Computed band gap, work function, density of states near the Fermi level and mean nearest-neighbour distance for a set of films with (110) faces

We calculated the band gap, work function, density of states near the Fermi level and mean nearest-neighbour distance of 9 films with (110) faces with r2SCAN in VASP 6.6.1. The results are collected in the table below.

```
crystal,crystal structure,film,band gap (eV),work function (eV),DOS within 0.2 eV of the Fermi level (states/eV per atom),mean nearest-neighbour distance (Å)
KHg2(110),Imma,8.6 Å,0.000,2.72,0.4,3.2036
ZrTiN2(110),P4/mmm,11.0 Å,0.000,2.32,0.4,2.1648
TiNbGe4(110),F222,6.5 Å,0.000,4.50,0.4,2.5389
Zr5Te4(110),I4/m,22.8 Å,0.000,3.57,0.6,2.9357
WMo(110),CsCl type,17.8 Å,0.000,4.63,0.6,2.7000
LiLu2Pt(110),Heusler,7.2 Å,0.000,3.46,0.9,2.9009
Cr2In(110),I4/mmm,6.4 Å,0.000,4.60,0.9,2.4130
Mo(110),bcc,6.6 Å,0.000,4.71,0.9,2.6651
Ir(110),fcc,12.2 Å,0.000,4.97,1.2,2.6447
```

Of all crystals in the table, KHg2(110) has the largest mean nearest-neighbour distance and ZrTiN2(110) the smallest. There is no clear trend linking the mean nearest-neighbour distance to the work function in this set of crystals.